Table of bulk modulus, mean nearest-neighbour distance and basal-plane product of resistivity and mean free path for crystals of space group P4/mmm

I have now computed bulk modulus, mean nearest-neighbour distance and basal-plane product of resistivity and mean free path for 10 crystals of space group P4/mmm with PBEsol, running VASP 6.6.1, and the results are collected in the following table. The mean atomic mass column is taken from the formulas and not from any of the runs.

```json
[
  {"crystal": "LiAg", "mean atomic mass (u)": 57.41, "bulk modulus (GPa)": 50, "mean nearest-neighbour distance (Å)": 2.6907, "basal-plane product of resistivity and mean free path (×10⁻¹⁶ Ω m²)": 9.41},
  {"crystal": "AlPb", "mean atomic mass (u)": 117.09, "bulk modulus (GPa)": 53, "mean nearest-neighbour distance (Å)": 3.1907, "basal-plane product of resistivity and mean free path (×10⁻¹⁶ Ω m²)": 6.50},
  {"crystal": "Al2Cu", "mean atomic mass (u)": 39.17, "bulk modulus (GPa)": 98, "mean nearest-neighbour distance (Å)": 2.4907, "basal-plane product of resistivity and mean free path (×10⁻¹⁶ Ω m²)": 10.26},
  {"crystal": "Al2Ru", "mean atomic mass (u)": 51.68, "bulk modulus (GPa)": 142, "mean nearest-neighbour distance (Å)": 2.5278, "basal-plane product of resistivity and mean free path (×10⁻¹⁶ Ω m²)": 9.27},
  {"crystal": "TaAl3Ni2", "mean atomic mass (u)": 63.21, "bulk modulus (GPa)": 172, "mean nearest-neighbour distance (Å)": 2.5319, "basal-plane product of resistivity and mean free path (×10⁻¹⁶ Ω m²)": 13.01},
  {"crystal": "TaWSi2Ge2", "mean atomic mass (u)": 94.37, "bulk modulus (GPa)": 195, "mean nearest-neighbour distance (Å)": 2.6474, "basal-plane product of resistivity and mean free path (×10⁻¹⁶ Ω m²)": 17.33},
  {"crystal": "Ti2TaMo3", "mean atomic mass (u)": 94.09, "bulk modulus (GPa)": 203, "mean nearest-neighbour distance (Å)": 2.7255, "basal-plane product of resistivity and mean free path (×10⁻¹⁶ Ω m²)": 4.56},
  {"crystal": "AlCuRh2", "mean atomic mass (u)": 74.09, "bulk modulus (GPa)": 217, "mean nearest-neighbour distance (Å)": 2.5532, "basal-plane product of resistivity and mean free path (×10⁻¹⁶ Ω m²)": 8.58},
  {"crystal": "AuPt", "mean atomic mass (u)": 196.03, "bulk modulus (GPa)": 228, "mean nearest-neighbour distance (Å)": 2.7825, "basal-plane product of resistivity and mean free path (×10⁻¹⁶ Ω m²)": 6.77},
  {"crystal": "Ta3W", "mean atomic mass (u)": 181.67, "bulk modulus (GPa)": 236, "mean nearest-neighbour distance (Å)": 2.7952, "basal-plane product of resistivity and mean free path (×10⁻¹⁶ Ω m²)": 4.86}
]
```

The basal-plane product of resistivity and mean free path ranges from 4.56 ×10⁻¹⁶ Ω m² for Ti2TaMo3 to 17.33 ×10⁻¹⁶ Ω m² for TaWSi2Ge2. Broadly, a crystal with a larger mean nearest-neighbour distance has a smaller basal-plane product of resistivity and mean free path in these results. The trend fails for TaWSi2Ge2 and Al2Ru. TaWSi2Ge2 leads in mean nearest-neighbour distance, 2.6474 Å to 2.5278 Å, and yet its basal-plane product of resistivity and mean free path of 17.33 ×10⁻¹⁶ Ω m² is larger than the 9.27 ×10⁻¹⁶ Ω m² of Al2Ru.